This table gives calculated values of the mean nearest-neighbour distance, minimum direct gap and surface energy for 11 films with (11-20) faces. The calculations were carried out with LDA in CP2K 2026.2.

| crystal | crystal structure | film | mean nearest-neighbour distance (Å) | minimum direct gap (eV) | surface energy (J/m²) |
|---|---|---|---|---|---|
| NaBiS2(11-20) | R-3m | 6.0 Å | 2.7413 | 0.32 | 0.823 |
| Cd2TeSe(11-20) | P3m1 | 6.7 Å | 2.6235 | 1.73 | 0.339 |
| AgBr(11-20) | wurtzite | 8.7 Å | 2.5785 | 1.55 | 0.114 |
| In2AsP(11-20) | P3m1 | 6.3 Å | 2.5364 | 1.33 | 0.669 |
| AlInAs2(11-20) | P3m1 | 4.1 Å | 2.4347 | 1.90 | 0.600 |
| ZnCdSe2(11-20) | P3m1 | 6.2 Å | 2.4320 | 1.93 | 0.421 |
| Ga2AsP(11-20) | R3m | 5.9 Å | 2.3519 | 0.47 | 0.931 |
| KScO2(11-20) | R-3m | 8.0 Å | 2.1701 | 2.62 | 1.353 |
| Y2O3(11-20) | P-3m1 | 5.5 Å | 2.1542 | 2.32 | 1.882 |
| LaYO3(11-20) | P3m1 | 3.8 Å | 2.1467 | 3.11 | 1.227 |
| Al2CS(11-20) | R3m | 6.9 Å | 1.9667 | 1.08 | 1.459 |

As a rule, though not without exceptions, the crystals whose surface energy is higher are those whose mean nearest-neighbour distance is smaller. A case that does not fit is that of NaBiS2(11-20) and ZnCdSe2(11-20). The surface energy is 0.823 J/m² for NaBiS2(11-20) and 0.421 J/m² for ZnCdSe2(11-20), and the mean nearest-neighbour distance is 2.7413 Å and 2.4320 Å, so the crystal with the higher surface energy here has the larger mean nearest-neighbour distance. Among the crystals in the table, NaBiS2(11-20) has the largest mean nearest-neighbour distance, at 2.7413 Å, and Al2CS(11-20) the smallest, at 1.9667 Å.